The table below lists the maximum zone-centre phonon frequency without LO shift and mean nearest-neighbour distance of 14 crystals that contain niobium, as calculated with PET-OMat-S in UPET. The column for mean atomic mass requires no calculation, since it is determined by the formula.

| crystal | structure | max. phonon at Γ, no LO shift (cm⁻¹) | mean atomic mass (u) | mean nearest-neighbour distance (Å) |
|---|---|---|---|---|
| Ta3Nb2 | I4/mmm | 183.86 | 145.73 | 2.872 |
| TaNb | Cmmm | 160.05 | 136.93 | 2.865 |
| HfTa4NbC4 | C2/m | 668.38 | 104.32 | 2.198 |
| NbAlCuRh | P4mm | 309.14 | 71.59 | 2.616 |
| ZrNbSiGe | Pmm2 | 339.37 | 71.21 | 2.676 |
| NbWMoC3 | Amm2 | 623.18 | 68.12 | 2.210 |
| ZrNb3Si4 | Pmm2 | 386.81 | 60.29 | 2.621 |
| HfTiNb2N4 | P2/m | 562.70 | 58.52 | 2.182 |
| NbMnC | I-4m2 | 768.11 | 53.29 | 2.030 |
| Hf2TiNbO8 | Pmmm | 765.49 | 52.15 | 2.043 |
| NbAlSe2O2 | Cmmm | 581.44 | 51.64 | 2.139 |
| Li2TaNbS6 | R3 | 441.28 | 48.01 | 2.395 |
| TiTaNb2O8 | Cm | 851.87 | 45.22 | 1.937 |
| LiNbFeO4 | Imma | 653.72 | 31.38 | 2.033 |

Crystals with a higher maximum zone-centre phonon frequency without LO shift tend to have a smaller mean nearest-neighbour distance, although the relation is not strict. HfTa4NbC4 and NbAlSe2O2 form an exception: the higher maximum zone-centre phonon frequency without LO shift belongs to HfTa4NbC4 (668.38 cm⁻¹, compared with 581.44 cm⁻¹), whereas its mean nearest-neighbour distance (2.198 Å) is larger than that of NbAlSe2O2 (2.139 Å). Among all entries, the maximum zone-centre phonon frequency without LO shift is highest for TiTaNb2O8, with 851.87 cm⁻¹, and lowest for TaNb, with 160.05 cm⁻¹.